Table of density of states near the Fermi level and work function for films that contain tellurium

The table below lists density of states near the Fermi level and work function for 9 films that contain tellurium, calculated with PBE in CP2K 2026.2. Geometries come from an earlier relaxation with PBEsol.

| crystal | crystal structure | film | DOS within 0.2 eV of the Fermi level (states/eV per atom) | work function (eV) |
|---|---|---|---|---|
| Pt2TeSe2S(010) | Cm | 5.7 Å | 0.409 | 5.202 |
| TlCu2Te2(100) | I4/mmm | 3.9 Å | 0.469 | 4.897 |
| ReMoTe2S2(110) | Imm2 | 5.0 Å | 0.479 | 4.730 |
| TaReTe2S2(110) | Imm2 | 15.3 Å | 0.450 | 4.661 |
| CoTe2(010) | Pnnm | 15.5 Å | 0.524 | 4.655 |
| HfWTe8(100) | P422 | 6.5 Å | 0.736 | 4.553 |
| PtSnTe4(100) | C2/m | 10.9 Å | 0.322 | 4.408 |
| In3TeSeS(11-20) | P3m1 | 8.3 Å | 0.352 | 4.214 |
| LaTe(001) | rock salt | 12.8 Å | 0.650 | 3.071 |

Knowing density of states near the Fermi level gives no clear indication of work function for these crystals. At the top of the work function range is Pt2TeSe2S(010) with 5.202 eV. At the bottom is LaTe(001) with 3.071 eV.